I ran LDA calculations in VASP for 15 crystals of space group P3m1. The table gives the resulting formation energy, mean nearest-neighbour distance and density for each of them.

```
crystal     formation energy (eV/atom)  mean nearest-neighbour distance (Å)  density (g/cm³)
Si5Sn6C                         0.5036                                 2.45              4.8
SiSnPb2                         0.3588                                 2.72              7.1
In2SbP                         -0.0856                                 2.60              5.5
Al6Sb5As                       -0.1710                                 2.60              4.2
Cu5Pd4Sn3                      -0.2520                                 2.62             10.6
NiAuSnSb                       -0.2546                                 2.61             10.8
Ta3Nb3C4                       -0.3976                                 2.15             11.2
Cd6TeSe3S2                     -0.5305                                 2.57              5.6
Al3AsPN                        -0.5795                                 2.15              3.2
NbW2C2N                        -0.6078                                 2.17             13.4
TaMoCN                         -0.6716                                 2.19             12.1
Ta2Nb4C3N3                     -0.9980                                 2.19             10.5
ZrMoTeS3                       -0.9982                                 2.53              5.7
AlBN2                          -1.2978                                 1.63              3.4
Mg2ZnO3                        -2.5700                                 1.95              3.9
```

I see a tendency for formation energy and mean nearest-neighbour distance to go up together, with some exceptions. Compare Ta3Nb3C4 with ZrMoTeS3: with formation energy values of -0.3976 eV/atom and -0.9982 eV/atom, the formation energy of Ta3Nb3C4 is higher. Its mean nearest-neighbour distance, however, is smaller, at 2.15 Å against 2.53 Å. The mean nearest-neighbour distance ranges from 1.63 Å for AlBN2 up to 2.72 Å for SiSnPb2.